### Electronic permittivity and minimum direct gap for a set of crystals of two elements

Using VASP with PBE, electronic permittivity and minimum direct gap were computed for 12 crystals of two elements, and these values make up the table below.

```json
[
  {"crystal": "AlAs", "structure": "wurtzite", "electronic relative permittivity": 9.477, "minimum direct gap (eV)": 1.68},
  {"crystal": "BaO", "structure": "rock salt", "electronic relative permittivity": 4.176, "minimum direct gap (eV)": 2.10},
  {"crystal": "NaO", "structure": "P-62m", "electronic relative permittivity": 2.475, "minimum direct gap (eV)": 2.19},
  {"crystal": "PbI2", "structure": "rutile", "electronic relative permittivity": 6.254, "minimum direct gap (eV)": 2.20},
  {"crystal": "LiO", "structure": "P-62m", "electronic relative permittivity": 2.870, "minimum direct gap (eV)": 2.71},
  {"crystal": "CdF2", "structure": "P4_2/mnm", "electronic relative permittivity": 2.548, "minimum direct gap (eV)": 2.88},
  {"crystal": "Ta2O5", "structure": "C2/m", "electronic relative permittivity": 3.735, "minimum direct gap (eV)": 3.33},
  {"crystal": "YbO", "structure": "rock salt", "electronic relative permittivity": 3.900, "minimum direct gap (eV)": 3.62},
  {"crystal": "BeTe", "structure": "zinc blende", "electronic relative permittivity": 7.421, "minimum direct gap (eV)": 3.63},
  {"crystal": "KI", "structure": "NiAs type", "electronic relative permittivity": 2.797, "minimum direct gap (eV)": 3.77},
  {"crystal": "ZrO2", "structure": "Pbcn", "electronic relative permittivity": 5.082, "minimum direct gap (eV)": 4.24},
  {"crystal": "LiBr", "structure": "rock salt", "electronic relative permittivity": 3.419, "minimum direct gap (eV)": 4.93}
]
```

If the crystals are sorted by minimum direct gap, the electronic permittivity column does not follow in any clear way. Reading down the column, LiBr has the largest minimum direct gap, 4.93 eV, and AlAs the smallest, 1.68 eV.